Mean nearest-neighbour distance, density and minimum optical phonon frequency across crystals that contain tellurium

Mean nearest-neighbour distance, density and minimum optical phonon frequency, calculated with PET-OMat-S in UPET 0.3.1, for 14 crystals that contain tellurium. Values are below.

| crystal | structure | mean nearest-neighbour distance (Å) | density (g/cm³) | min. optical phonon at Γ (cm⁻¹) |
|---|---|---|---|---|
| ZnCdTeSe | R3m | 2.584 | 5.4 | 38 |
| V2GeTe4 | I-4m2 | 2.760 | 6.2 | -41 |
| Mn3ZnTe4 | P-3m1 | 2.855 | 6.5 | 41 |
| PtGe3Te2SeS | Pm | 2.650 | 7.0 | 17 |
| AlAgTe2 | P-42_1m | 2.794 | 6.2 | -110 |
| Mg3Zn2Cd3Te8 | Pm | 2.760 | 4.8 | 24 |
| Co2Pd2Te2SeS | P3m1 | 2.540 | 8.1 | -32 |
| PTe3H | R-3 | 2.368 | 6.1 | -689 |
| Ga2Ge2Te5 | Cm | 2.730 | 5.8 | -73 |
| Cd2Hg2TeS3 | P3m1 | 2.609 | 6.1 | 19 |
| NaLiAu2Te2 | P-3m1 | 2.915 | 7.2 | -70 |
| TiWTe8 | P422 | 2.851 | 7.2 | 64 |
| Mg3HgTe3S | P3m1 | 2.692 | 4.5 | 22 |
| Ti2TeS2 | I4_1md | 2.421 | 4.2 | -67 |

No clear link between mean nearest-neighbour distance and minimum optical phonon frequency in this table. For minimum optical phonon frequency, TiWTe8 is at the top with 64 cm⁻¹ and PTe3H at the bottom with -689 cm⁻¹. The table lists some phonon frequencies as negative. These are imaginary frequencies. They show that this form of the structure is not stable.